Effective hole mass, band gap, effective electron mass and density of crystals that contain sulfur

Below are calculated effective hole mass, band gap, effective electron mass and density for 12 crystals that contain sulfur. Method: PBEsol, program: VASP 6.6.1.

```json
[
  {"crystal": "Li2AlBS4 (I-4)", "hole mass (mₑ)": 0.562, "band gap (eV)": 2.881, "electron mass (mₑ)": 0.438, "density (g/cm³)": 2.18},
  {"crystal": "Li2GeS3 (Cmc2_1)", "hole mass (mₑ)": 0.650, "band gap (eV)": 2.346, "electron mass (mₑ)": 0.663, "density (g/cm³)": 2.52},
  {"crystal": "SrCa4S5 (R-3m)", "hole mass (mₑ)": 0.477, "band gap (eV)": 2.152, "electron mass (mₑ)": 0.399, "density (g/cm³)": 2.92},
  {"crystal": "Mg2ZnCdS4 (P3m1)", "hole mass (mₑ)": 0.568, "band gap (eV)": 1.874, "electron mass (mₑ)": 0.197, "density (g/cm³)": 3.31},
  {"crystal": "AlInS2 (Pmn2_1)", "hole mass (mₑ)": 0.484, "band gap (eV)": 1.655, "electron mass (mₑ)": 0.361, "density (g/cm³)": 3.96},
  {"crystal": "ZnCuAgSiS4 (I-4)", "hole mass (mₑ)": 0.461, "band gap (eV)": 1.110, "electron mass (mₑ)": 0.194, "density (g/cm³)": 4.33},
  {"crystal": "Zn5SeS4 (Imm2)", "hole mass (mₑ)": 0.361, "band gap (eV)": 1.757, "electron mass (mₑ)": 0.151, "density (g/cm³)": 4.47},
  {"crystal": "Zn3Cd5S8 (Cm)", "hole mass (mₑ)": 0.370, "band gap (eV)": 1.257, "electron mass (mₑ)": 0.135, "density (g/cm³)": 4.67},
  {"crystal": "Cd4HgS5 (P6_3mc)", "hole mass (mₑ)": 0.341, "band gap (eV)": 0.566, "electron mass (mₑ)": 0.082, "density (g/cm³)": 5.39},
  {"crystal": "TaCu3SeS3 (R3m)", "hole mass (mₑ)": 0.697, "band gap (eV)": 1.773, "electron mass (mₑ)": 1.199, "density (g/cm³)": 5.53},
  {"crystal": "CsBiS2 (R-3m)", "hole mass (mₑ)": 0.720, "band gap (eV)": 1.218, "electron mass (mₑ)": 0.228, "density (g/cm³)": 5.68},
  {"crystal": "GaTlSeS (Fmmm)", "hole mass (mₑ)": 0.519, "band gap (eV)": 0.345, "electron mass (mₑ)": 0.318, "density (g/cm³)": 6.63}
]
```

On the whole, band gap goes down as density goes up: where the density is higher, the band gap tends to be smaller. TaCu3SeS3 and ZnCuAgSiS4 go against this. TaCu3SeS3 has the higher density of the two (5.53 g/cm³ against 4.33 g/cm³), yet its band gap is larger: 1.773 eV against 1.110 eV. One caveat: these calculations say nothing about whether every crystal here can be made, and some are known only on paper.